## Calculated electronic permittivity, minimum optical phonon frequency, volume per atom and static permittivity of crystals of space group R3

For 9 crystals of space group R3, the electronic permittivity, minimum optical phonon frequency, volume per atom and static permittivity were calculated with PBE+D3(BJ) using VASP 6.6.1, and the results are given in the table.

| crystal | electronic relative permittivity | min. optical phonon at Γ (cm⁻¹) | volume per atom (Å³) | static relative permittivity |
|---|---|---|---|---|
| TiPbBr6 | 5.84 | 26.87 | 31.764 | 15.49 |
| BiSbI6 | 7.18 | 35.14 | 41.257 | 14.73 |
| BiSbBr6 | 5.15 | 38.59 | 34.451 | 13.53 |
| TiPbCl6 | 4.49 | 33.84 | 27.383 | 13.43 |
| HfCdBr6 | 4.17 | 37.01 | 31.087 | 9.18 |
| ZnSnBr6 | 4.46 | 59.30 | 29.389 | 8.78 |
| CdGeBr6 | 4.74 | 41.17 | 29.552 | 8.52 |
| CdSnBr6 | 4.28 | 43.36 | 31.288 | 7.54 |
| CdGeCl6 | 3.45 | 48.62 | 25.294 | 6.70 |

The largest volume per atom in the table is found for BiSbI6 (41.257 Å³), and the smallest volume per atom for CdGeCl6 (25.294 Å³). A broad positive relation between volume per atom and electronic permittivity is seen: the crystals with a larger volume per atom mostly show a higher electronic permittivity. One deviation is seen for HfCdBr6 compared with TiPbCl6: the volume per atom is larger for HfCdBr6 (31.087 Å³) than for TiPbCl6 (27.383 Å³), whereas the electronic permittivity of HfCdBr6 (4.17) is lower than that of TiPbCl6 (4.49). Nearly matching volumes per atom (31.764 Å³ and 31.288 Å³) are found for TiPbBr6 and CdSnBr6, yet their electronic permittivities of 5.84 and 4.28 are clearly distinct.